# Calculated minimum direct gaps of crystals that contain oxygen

Below are minimum direct gaps for 9 crystals that contain oxygen. These are calculated values, obtained with PBEsol in CP2K. Relaxation of the structures was done earlier with PBE, not with the method used here. The atomic mass column is taken from the formula. It was not calculated.

```
crystal    structure  mean atomic mass (u)  minimum direct gap (eV)
TaPb2BiO6      Fm-3m                  90.0                    1.073
Sr2TiSnO6       Pmm2                  43.8                    2.905
SiO2          rutile                  20.0                    4.614
Li8TiO6          R-3                  13.3                    3.474
ZrO2          P3_121                  41.1                    4.699
SiGeO4         P-6m2                  27.5                    3.930
HfZnO3            Cm                  58.4                    2.774
RbBiO2          C2/c                  81.6                    2.024
ZrTiPb2O6       Pmm2                  64.9                    2.223
```

- ZrO2 and TaPb2BiO6 mark the two ends of the minimum direct gap range. The value is 4.699 eV for ZrO2 and 1.073 eV for TaPb2BiO6.
- The mean atomic mass and the minimum direct gap tend to move in opposite directions in this table.
- ZrO2 and Li8TiO6 go against this tendency. ZrO2 has the higher mean atomic mass of the two (41.1 u against 13.3 u). Yet its minimum direct gap is larger: 4.699 eV against 3.474 eV.